For 9 crystals that contain nickel, the table reports the Poisson's ratio, longitudinal speed of sound and mean nearest-neighbour distance, computed at the EAM level in LAMMPS 22 Jul 2025. Whether all of these crystals can be made is beyond what such calculations show, and some of them exist only on paper.

```
crystal             Poisson's ratio  longitudinal speed of sound (km/s)  mean nearest-neighbour distance (Å)
Co3Ni5 (P2/m)                  0.31                               5.637                                2.489
Fe6CoNi (Amm2)                 0.32                               5.668                                2.461
Co2NiCu (Imm2)                 0.32                               5.369                                2.505
Ni3Pd (R-3m)                   0.33                               4.891                                2.510
FeCo2Ni4Au (Pmm2)              0.34                               4.667                                2.512
Co4NiCu5Pt2 (Pmm2)             0.35                               4.455                                2.506
CoNiPd2 (Cmmm)                 0.35                               4.885                                2.637
FeCoNiPd (Pmm2)                0.36                               4.891                                2.532
CoNiPt4 (P4/mmm)               0.37                               4.270                                2.602
```

Of the crystals listed, CoNiPd2 has the largest mean nearest-neighbour distance (2.637 Å) and Fe6CoNi the smallest (2.461 Å). Across the table, the mean nearest-neighbour distance mostly rises with the Poisson's ratio, though not in every case. The tendency does not hold for Co4NiCu5Pt2 and FeCo2Ni4Au. Although the Poisson's ratio of Co4NiCu5Pt2 is higher (0.35 compared with 0.34), its mean nearest-neighbour distance, 2.506 Å, is smaller than that of FeCo2Ni4Au, 2.512 Å.